### Calculated values of Fermi velocity and volume per atom across crystals that contain cobalt

This table collects the calculated Fermi velocity and volume per atom of 8 crystals that contain cobalt. GPAW 26.7.0 serves for all calculations, which use PBE. These calculations do not show whether all of these crystals can be made, and some of them exist only on paper.

| crystal | mean Fermi velocity (×10⁵ m/s) | volume per atom (Å³) |
|---|---|---|
| Co2PBr (P-6m2) | 2.054 | 14.59 |
| CoNi2Sn (F-43m) | 2.104 | 13.08 |
| YVCoAu (Amm2) | 2.299 | 19.33 |
| Co2NiPd (Pmmm) | 2.665 | 12.21 |
| TiAlCoCu (P4mm) | 2.854 | 13.16 |
| FeCoAgPb (F-43m) | 3.005 | 16.67 |
| CoGe2 (CdI2 type) | 3.771 | 14.83 |
| ZnCo2As (Heusler) | 4.087 | 12.22 |

Of all entries, YVCoAu shows the largest volume per atom, at 19.33 Å³, while Co2NiPd shows the smallest volume per atom, at 12.21 Å³. In this set, the volume per atom does not follow the Fermi velocity in any evident way.